Bismuth-doped crystals compared by distance to the site's neighbours and change in volume per atom

We calculate the distance to the site's neighbours and change in volume per atom of 14 bismuth-doped crystals with PBEsol in VASP 6.6.1 and collect the values in the table below.

| crystal | crystal structure | defect | mean distance to neighbours (Å) | change in volume (%) |
|---|---|---|---|---|
| Ba2Sn | Pnma | Bi-doped, cell of 24 atoms | 3.717 | −1.0 |
| MgCd2Te2Se | P3m1 | Bi-doped, cell of 24 atoms | 2.822 | 0.2 |
| Cd3Te2Se | P3m1 | Bi-doped, cell of 36 atoms | 2.824 | 0.3 |
| Si2Sn | Pm | Bi-doped, cell of 24 atoms | 2.751 | 0.9 |
| Cd3TeSeS | P3m1 | Bi-doped, −1.5% biaxial strain in the (0001) plane, cell of 24 atoms | 2.812 | 1.0 |
| Se | P3_221 | Bi-doped, +1.6% biaxial strain in the (0001) plane, cell of 27 atoms | 2.750 | 1.0 |
| CdSnP2 | I-42d | Bi-doped, cell of 32 atoms | 2.680 | 1.4 |
| TaNbN2 | P-6m2 | Bi-doped, cell of 48 atoms | 2.406 | 1.7 |
| SnC | P6_3mc | Bi-doped, cell of 32 atoms | 2.310 | 1.7 |
| Ti2TaSi3C6 | P3m1 | Bi-doped, cell of 36 atoms | 2.286 | 2.3 |
| Zn4HgS5 | R3m | Bi-doped, cell of 30 atoms | 2.809 | 2.4 |
| Zn2Cd3Se2S3 | Cm | Bi-doped, cell of 30 atoms | 2.696 | 3.0 |
| Ge3N4 | I-43d | Bi-doped, cell of 28 atoms | 2.179 | 4.6 |
| AlNi | CsCl type | Bi-doped, cell of 32 atoms | 2.735 | 5.6 |

In most pairs of crystals, the one with the larger change in volume per atom has the smaller distance to the site's neighbours. Bi-doped Zn4HgS5 breaks the pattern relative to Bi-doped CdSnP2. Its change in volume per atom is larger (2.4 % against 1.4 %), and still its distance to the site's neighbours is larger (2.809 Å against 2.680 Å). The distance to the site's neighbours peaks at 3.717 Å for Bi-doped Ba2Sn and bottoms out at 2.179 Å for Bi-doped Ge3N4.